**Table of minimum direct gaps for crystals that contain phosphorus**

This exercise uses calculated data for 14 crystals that contain phosphorus. The table gives minimum direct gaps, obtained with GLLB-SC in GPAW. The crystal structures were relaxed beforehand with r2SCAN. The calculations do not produce the mean atomic mass. That value is fixed by the composition of each crystal.

```
crystal	structure	mean atomic mass (u)	minimum direct gap (eV)
B2SbP	R3m	43.6	1.75
Zn2PN3	Cmc2_1	34.0	4.88
HgP4	P2_1/c	64.9	1.29
GaInAsP	Pmm2	72.6	0.83
AlGa3P4	P3m1	45.0	2.49
Al2GaAsP2	Imm2	43.4	2.68
Mg4PBr5	P-62m	52.8	4.74
AlGa3As2P2	Cm	56.0	2.06
AlPO4	P3_121	20.3	10.09
Sr3P4	Fdd2	55.3	2.01
Ga2InAs2P	Imm2	72.5	1.07
GaAlP2	P-4m2	39.7	2.73
AlIn3P4	P-43m	61.9	2.29
CaMg2AsP	P3m1	38.9	3.55
```

The minimum direct gap ranges from 0.83 eV for GaInAsP to 10.09 eV for AlPO4. So AlPO4 has the largest value, and GaInAsP has the smallest. The mean atomic mass and the minimum direct gap are roughly opposed here. A higher mean atomic mass generally comes with a smaller minimum direct gap. An exception to the trend: Mg4PBr5 has a higher mean atomic mass than Al2GaAsP2 (52.8 u against 43.4 u), but a larger minimum direct gap (4.74 eV against 2.68 eV). We now average the minimum direct gap over two groups. For the 3 crystals that contain indium, the mean is 1.40 eV. For all others it is 3.48 eV.